For 7 crystals of the CsCl type, the electron–phonon coupling constant and lattice parameter a were calculated with r2SCAN, using the unnamed plane-wave code. The results are given in the following table.

| crystal | electron–phonon coupling λ | a (Å) |
|---|---|---|
| OsSi | 0.172 | 2.94 |
| VMo | 0.325 | 3.06 |
| WMo | 0.345 | 3.16 |
| TaMo | 0.272 | 3.22 |
| NbMo | 0.288 | 3.22 |
| TaW | 0.467 | 3.23 |
| ScAl | 0.181 | 3.37 |

Within this set of crystals, the lattice parameter a and the electron–phonon coupling constant showed no clear connection. In the series VMo 0.325, NbMo 0.288, TaMo 0.272, where a single element was replaced by the next one down its group, the electron–phonon coupling constant fell at each step.